Sheets that contain sulfur: ionisation energy, minimum direct gap and electron affinity

The table lists the ionisation energy, minimum direct gap and electron affinity of 18 sheets that contain sulfur. All values were calculated with LAK in VASP 6.6.1. A separate relaxation with PBE+D3(BJ) gave the crystal structures used here.

```
crystal                 form  ionisation energy (eV)  minimum direct gap (eV)  electron affinity (eV)
Sb4Se5S             2 layers                    5.21                     1.38                     4.0
WS2                 2 layers                    5.44                     2.10                     3.9
Mo2Se3S             2 layers                    5.59                     1.52                     4.2
PtS2                2 layers                    5.86                     1.55                     4.7
In2SeS              2 layers                    5.87                     2.24                     3.6
Mo2SeS3             2 layers                    5.88                     1.70                     4.5
MoS2      parallel, S over S                    5.91                     1.93                     4.2
WMoS4           single layer                    6.04                     1.97                     4.1
GeSeS               2 layers                    6.15                     0.99                     5.8
ZrSeS               4 layers                    6.15                     1.64                     5.2
HfS3                2 layers                    6.35                     1.76                     4.7
SnSeS               3 layers                    6.48                     1.43                     5.1
InS             single layer                    6.79                     2.68                     4.2
HfS2                3 layers                    6.80                     2.50                     5.1
ZrHf2S6             2 layers                    6.82                     2.11                     5.2
TiSn4S10        single layer                    6.95                     1.45                     5.7
SnS2                4 layers                    7.08                     2.38                     5.0
ZrSn3S8             2 layers                    7.09                     1.75                     5.7
```

The electron affinity tends to follow the ionisation energy. When the ionisation energy is higher, the electron affinity is mostly larger. SnS2 and GeSeS break the pattern. The ionisation energy is 7.08 eV for SnS2 and 6.15 eV for GeSeS. The electron affinity is 5.0 eV for SnS2 and 5.8 eV for GeSeS, so that of SnS2 is smaller. WMoS4 likewise goes against the tendency when set beside PtS2. Its ionisation energy of 6.04 eV exceeds the 5.86 eV of PtS2. However, the electron affinity of WMoS4 is smaller: 4.1 eV, against 4.7 eV for PtS2. A mean ionisation energy of 6.90 eV holds for the 4 crystals that contain tin. The other crystals have a mean ionisation energy of 6.06 eV. Of all crystals here, ZrSn3S8 has the highest ionisation energy, with 7.09 eV. At the other end is Sb4Se5S, with 5.21 eV. InS and ZrHf2S6 have nearly the same ionisation energy, 6.79 eV and 6.82 eV. Their electron affinity differs clearly: 4.2 eV against 5.2 eV.